Calculated elastic constant C12, elastic constant C44, transverse speed of sound and mean nearest-neighbour distance of crystals with the cubic Laves structure

The table below gives the elastic constant C12, elastic constant C44, transverse speed of sound and mean nearest-neighbour distance of 13 crystals with the cubic Laves structure, calculated with r2SCAN in the unnamed code.

```
crystal  C12 (GPa)  C44 (GPa)  transverse speed of sound (km/s)  mean nearest-neighbour distance (Å)
LaMg2        25.17         24                               2.4                               3.2880
SrAl2        25.24         42                               3.5                               3.0901
CaAl2        29.58         47                               4.4                               2.9855
ErAl2        31.14         65                               3.3                               2.9102
LaAl2        32.15         44                               3.2                               3.0407
ThMg2        34.09         17                               1.8                               3.1973
TiZn2        68.26         81                               3.4                               2.6457
ZrZn2        74.52         59                               2.8                               2.7443
HfZn2        77.31         68                               2.5                               2.7225
ZrCo2       150.01        109                               3.3                               2.5575
V2W         177.02         97                               3.0                               2.6030
ScIr2       183.48        132                               2.7                               2.7514
ThOs2       204.10         27                               1.2                               2.8767
```

The elastic constants C44 and mean nearest-neighbour distances broadly run in opposite directions: crystals with a higher elastic constant C44 mostly show a smaller mean nearest-neighbour distance. ScIr2 is an exception: its elastic constant C44 is higher than that of TiZn2 (132 GPa against 81 GPa), yet its mean nearest-neighbour distance is larger (2.7514 Å against 2.6457 Å).